## Table: Debye temperature and volume per atom of crystals of four elements

The table lists Debye temperature and volume per atom for 8 crystals of four elements. All values were calculated with r2SCAN in the unnamed plane-wave code.

\begin{tabular}{lrrr}
\hline
crystal & structure & elastic Debye temperature (K) & volume per atom (Å³) \\
\hline
AlCuAgIr & P3m1 & 334 & 14.390 \\
TaWMoN3 & P3m1 & 560 & 10.363 \\
Mg2ZnHg3O6 & C2/m & 251 & 13.366 \\
Zn3Si2GeP6 & C2 & 487 & 19.189 \\
TaNbCN & Pmm2 & 612 & 11.140 \\
Al3CoNiPt & P4mm & 441 & 12.463 \\
HfNbV2N4 & P-6m2 & 698 & 9.836 \\
Zr2HfCN2 & I4/mmm & 642 & 12.216 \\
\hline
\end{tabular}

There is a tendency here. A higher Debye temperature mostly means a smaller volume per atom. Compare Zn3Si2GeP6 with Mg2ZnHg3O6. Zn3Si2GeP6 has the higher Debye temperature: 487 K against 251 K. Its volume per atom is larger, though: 19.189 Å³ against 13.366 Å³. The volume per atom ranges from 9.836 Å³ for HfNbV2N4 to 19.189 Å³ for Zn3Si2GeP6.